# Point defects in crystals that contain oxygen: distance to the site's neighbours, change in volume per atom and maximum atomic spin moment

Below are 14 point defects in crystals that contain oxygen. For each one, the table shows the distance to the site's neighbours, change in volume per atom and maximum atomic spin moment that come out of our PBEsol calculations in the unnamed code.

```json
[
  {"crystal": "Ba2ZrO4", "crystal structure": "I4/mmm", "defect": "P-doped, cell of 35 atoms", "mean distance to neighbours (Å)": 2.48, "change in volume (%)": 5.00, "max. spin moment of an atom (μB)": 0.4},
  {"crystal": "ZrO2", "crystal structure": "I4_1/amd", "defect": "La-doped, cell of 54 atoms", "mean distance to neighbours (Å)": 2.31, "change in volume (%)": 2.12, "max. spin moment of an atom (μB)": 0.1},
  {"crystal": "WPbO4", "crystal structure": "I4_1/a", "defect": "P-doped, cell of 24 atoms", "mean distance to neighbours (Å)": 2.29, "change in volume (%)": 4.56, "max. spin moment of an atom (μB)": 0.3},
  {"crystal": "ScInSi2O7", "crystal structure": "C2", "defect": "Sn-doped, cell of 44 atoms", "mean distance to neighbours (Å)": 2.25, "change in volume (%)": 0.58, "max. spin moment of an atom (μB)": 0.2},
  {"crystal": "MnCrO4", "crystal structure": "Cmmm", "defect": "Cl-doped, cell of 24 atoms", "mean distance to neighbours (Å)": 2.20, "change in volume (%)": 4.78, "max. spin moment of an atom (μB)": 2.1},
  {"crystal": "MgSnO3", "crystal structure": "R-3", "defect": "In-doped, cell of 40 atoms", "mean distance to neighbours (Å)": 2.17, "change in volume (%)": 0.48, "max. spin moment of an atom (μB)": 0.1},
  {"crystal": "ScFeBi2O6", "crystal structure": "R3", "defect": "Sn-doped, cell of 40 atoms", "mean distance to neighbours (Å)": 2.07, "change in volume (%)": 1.77, "max. spin moment of an atom (μB)": 3.6},
  {"crystal": "AlGaO3", "crystal structure": "R-3", "defect": "Co-doped, cell of 40 atoms", "mean distance to neighbours (Å)": 2.02, "change in volume (%)": 0.09, "max. spin moment of an atom (μB)": 2.8},
  {"crystal": "CaV2O6", "crystal structure": "C2/m", "defect": "Sn-doped, cell of 27 atoms", "mean distance to neighbours (Å)": 2.01, "change in volume (%)": 0.49, "max. spin moment of an atom (μB)": 0.7},
  {"crystal": "HfO2", "crystal structure": "P4_2/nmc", "defect": "12.5% W", "mean distance to neighbours (Å)": 2.00, "change in volume (%)": -1.53, "max. spin moment of an atom (μB)": 1.0},
  {"crystal": "LiTaO3", "crystal structure": "R3c", "defect": "12.5% Ga", "mean distance to neighbours (Å)": 1.98, "change in volume (%)": -0.28, "max. spin moment of an atom (μB)": 0.5},
  {"crystal": "Zn2CdO3", "crystal structure": "Imm2", "defect": "Cu-doped, cell of 30 atoms", "mean distance to neighbours (Å)": 1.96, "change in volume (%)": -0.34, "max. spin moment of an atom (μB)": 0.6},
  {"crystal": "Al2GaInO6", "crystal structure": "Cm", "defect": "Zn-doped, cell of 30 atoms", "mean distance to neighbours (Å)": 1.92, "change in volume (%)": 1.34, "max. spin moment of an atom (μB)": 0.2},
  {"crystal": "VTlO3", "crystal structure": "Pbcm", "defect": "N-doped, cell of 40 atoms", "mean distance to neighbours (Å)": 1.74, "change in volume (%)": -0.40, "max. spin moment of an atom (μB)": 0.3}
]
```

P-doped Ba2ZrO4 has the largest distance to the site's neighbours in the table, 2.48 Å, and N-doped VTlO3 has the smallest, 1.74 Å. Distance to the site's neighbours and change in volume per atom tend to move together here: a larger distance to the site's neighbours usually comes with a larger change in volume per atom. Co-doped AlGaO3 breaks this: its distance to the site's neighbours is 2.02 Å against 1.92 Å for Zn-doped Al2GaInO6, so it has the larger distance to the site's neighbours, yet its change in volume per atom of 0.09 % is smaller than the 1.34 % of Zn-doped Al2GaInO6. Now look at La-doped ZrO2 and Cl-doped MnCrO4, which give another exception. The distance to the site's neighbours of La-doped ZrO2 is larger (2.31 Å versus 2.20 Å), but its change in volume per atom comes out smaller than that of Cl-doped MnCrO4 (2.12 % versus 4.78 %).